**Table of maximum gap near the Fermi level and maximum atomic spin moment for a set of point defects in crystals that contain oxygen**

The following table gives calculated values for 12 point defects in crystals that contain oxygen. The maximum gap near the Fermi level and maximum atomic spin moment were computed with r2SCAN, and all runs were performed with the unnamed plane-wave code. The structures used here were relaxed beforehand with PBE.

| crystal | crystal structure | defect | max. gap near the Fermi level (eV) | max. spin moment of an atom (μB) |
|---|---|---|---|---|
| NaLiNbSbO6 | R3 | Ti-doped, cell of 40 atoms | 3.0 | 0.1 |
| TiO2 | P3_121 | N-doped, cell of 27 atoms | 1.7 | 0.6 |
| KBa3Ru2O9 | P6_3/mmc | O interstitial, cell of 31 atoms | 0.3 | 1.3 |
| AlInO3 | R3m | Al vacancy, cell of 34 atoms | 2.0 | 0.6 |
| PbO | – | Pb vacancy, sheet, cell of 35 atoms | 2.8 | 0.1 |
| Ti4Bi2O11 | C2/m | Bi vacancy, cell of 33 atoms | 1.6 | 0.6 |
| ScGa3O6 | Cm | Ga vacancy (site 1 of 3), cell of 29 atoms | 2.3 | 0.7 |
| LaGd3O6 | Pm | Gd vacancy (site 2 of 3), cell of 29 atoms | 3.7 | 6.8 |
| AlGaCu2O4 | P-3m1 | Zn-doped, cell of 32 atoms | 0.9 | 0.1 |
| V2MoO8 | – | Ti-doped, sheet, cell of 33 atoms | 1.7 | 0.4 |
| ZrO2 | P2_1/c | 25% Ta | 3.5 | 0.2 |
| SiO2 | P1 | B-doped, cell of 24 atoms | 5.8 | 0.3 |

Of the crystals in the table, B-doped SiO2 has the largest maximum gap near the Fermi level, at 5.8 eV, and the O interstitial in KBa3Ru2O9 the smallest, at 0.3 eV. The data do not show any evident connection between the maximum atomic spin moment and the maximum gap near the Fermi level.